Computed densities of states near the Fermi level for a set of crystals that contain copper

The following table summarises calculated densities of states near the Fermi level for 16 crystals that contain copper, obtained with LAK in VASP. The crystal structures were not relaxed with the method used for the properties but, in a preceding step, with PBEsol. The mean atomic mass listed in the table is obtained from the formula, not from the calculations.

| crystal | DOS within 0.2 eV of the Fermi level (states/eV per atom) | mean atomic mass (u) |
|---|---|---|
| Al2Cu (Cmcm) | 0.332 | 39.17 |
| K4CuAs2 (R-3m) | 0.377 | 52.83 |
| Al3InCu2 (Fmm2) | 0.321 | 53.81 |
| LiCuIr2O6 (R3) | 0.549 | 55.09 |
| Al2CuAg2 (R3m) | 0.207 | 66.65 |
| Al3CuIr (P3m1) | 0.188 | 67.34 |
| LiCuAgTe2 (C2/m) | 0.307 | 86.71 |
| NiCu3Ag2Sn2 (Amm2) | 0.371 | 87.81 |
| Cu2AgSn (Pmn2_1) | 0.267 | 88.42 |
| CuGe4Te3Se2 (Cm) | 0.338 | 89.48 |
| NiCuSn2 (Pmma) | 0.393 | 89.91 |
| NiCu2Ag3Sn2 (R3m) | 0.345 | 93.35 |
| CuAgSn2 (P-3m1) | 0.323 | 102.21 |
| In2CuAg5 (Pm) | 0.301 | 104.07 |
| CuAuSn8 (C222) | 0.407 | 121.02 |
| CuAuSn2 (Pmma) | 0.322 | 124.48 |

At 0.549 states/eV per atom, the density of states near the Fermi level of LiCuIr2O6 is highest among these crystals, and at 0.188 states/eV per atom, that of Al3CuIr is lowest. No clear relation between the density of states near the Fermi level and the mean atomic mass is apparent in this table. Although the density of states near the Fermi level of Al3InCu2 (0.321 states/eV per atom) is close to that of CuAuSn2 (0.322 states/eV per atom), the mean atomic mass is 53.81 u for the one and 124.48 u for the other. Averaged over the 4 crystals that contain aluminium, the density of states near the Fermi level is 0.262 states/eV per atom, compared with 0.358 states/eV per atom for the others.